Films with (100) faces and their calculated ionisation energy and minimum direct gap

This table contains the ionisation energy and minimum direct gap of 15 films with (100) faces. All values were obtained from calculations with rSCAN in VASP. Prior to these calculations, the crystal structures were relaxed with PBEsol.

```
crystal          crystal structure                     film  ionisation energy (eV)  minimum direct gap (eV)
Hg3Te2Se(100)                I-4m2                    9.1 Å                   5.213                     0.73
ZrSi3O8(100)                  Cmmm                    9.1 Å                   7.209                     2.50
ZnCd2Hg2S5(100)               Imm2                    8.1 Å                   6.003                     1.52
HfTiO4(100)                   C2/m                   15.1 Å                   6.283                     2.82
Al5As2P3(100)                 Imm2                    7.9 Å                   5.940                     1.65
HfWO4(100)                    P2_1                    9.8 Å                   4.803                     0.53
Ga2O3(100)                       –  12 Å, Ga at the surface                   7.446                     2.88
Al2AsP(100)                 Pmn2_1                    3.9 Å                   6.142                     2.39
TiO2(100)                 P4_2/mnm                   11.5 Å                   8.090                     2.41
GeO2(100)                   rutile                   13.3 Å                   8.866                     2.60
Ga3Sb2As(100)                I-4m2                    8.4 Å                   4.806                     0.66
ZrO2(100)                 P4_2/nmc                    9.0 Å                   5.393                     3.58
Pb5Te2Se3(100)                C2/m                   12.7 Å                   5.008                     1.22
RbC2N3(100)                   Pbcm                    8.6 Å                   6.547                     4.98
YNbO4(100)                    P2_1                    5.1 Å                   7.111                     3.25
```

In most cases, a higher ionisation energy is accompanied by a larger minimum direct gap. The tendency does not hold for TiO2(100) and ZrO2(100). The ionisation energy is 8.090 eV for TiO2(100) and 5.393 eV for ZrO2(100), but the minimum direct gap of TiO2(100), 2.41 eV, is smaller than the 3.58 eV of ZrO2(100). The minimum direct gap ranges from 0.53 eV for HfWO4(100) to 4.98 eV for RbC2N3(100).